### Computed Poisson's ratio and Fermi velocity of crystals of two elements

PBE calculations in SIESTA 5.4.2 gave the Poisson's ratio and Fermi velocity listed here for 10 crystals of two elements.

```
crystal,structure,Poisson's ratio,mean Fermi velocity (×10⁵ m/s)
Al3Ag,Cu3Au type,0.38,13.00
Cd3Pd,Cu3Au type,0.37,12.18
Li3Mg,Fm-3m,0.35,7.36
Mg3Bi,Cu3Au type,0.34,10.44
NbMo,CsCl type,0.34,8.20
Li3Hg,Fm-3m,0.31,8.17
HfRu,CsCl type,0.29,6.83
LuMg,CsCl type,0.27,3.92
LaH2,fluorite,0.26,5.20
TiP,rock salt,0.24,5.06
```

Where the Fermi velocity was higher, the Poisson's ratio was mostly higher too. Against this tendency, Mg3Bi had a higher Fermi velocity than Li3Mg (10.44 ×10⁵ m/s and 7.36 ×10⁵ m/s) but a lower Poisson's ratio (0.34 and 0.35). At the top of the range in Poisson's ratio stood Al3Ag with 0.38, and at the bottom TiP with 0.24.